I calculated the linear thermal expansion coefficient at 300 K, density, maximum zone-centre phonon frequency without LO shift and Grüneisen parameter of 10 crystals with the cubic Laves structure with PET-OMAD-S in UPET and list the results in the table below.

```
crystal  linear thermal expansion at 300 K (×10⁻⁶/K)  density (g/cm³)  max. phonon at Γ, no LO shift (cm⁻¹)  Grüneisen parameter at 300 K
ScAl2                                          10.01              3.1                                   467                           1.1
YAl2                                           12.01              4.0                                   384                           1.4
CaAl2                                          10.65              2.5                                   348                           0.9
LaAl2                                          12.28              5.0                                   306                           1.2
ZrW2                                            4.14             14.0                                   261                           1.2
CaPd2                                          12.91              7.6                                   258                           1.9
LaNi2                                          15.99              9.0                                   232                           2.1
Au2Bi                                          19.26             16.0                                   188                           3.5
LaIr2                                           9.01             15.5                                   183                           2.2
RbBi2                                          25.75              7.8                                    89                           2.0
```

Crystals with a higher density tend to have a larger Grüneisen parameter as well. An exception: ZrW2 has a higher density than CaPd2 (14.0 g/cm³ against 7.6 g/cm³), yet its Grüneisen parameter of 1.2 is smaller than the 1.9 of CaPd2.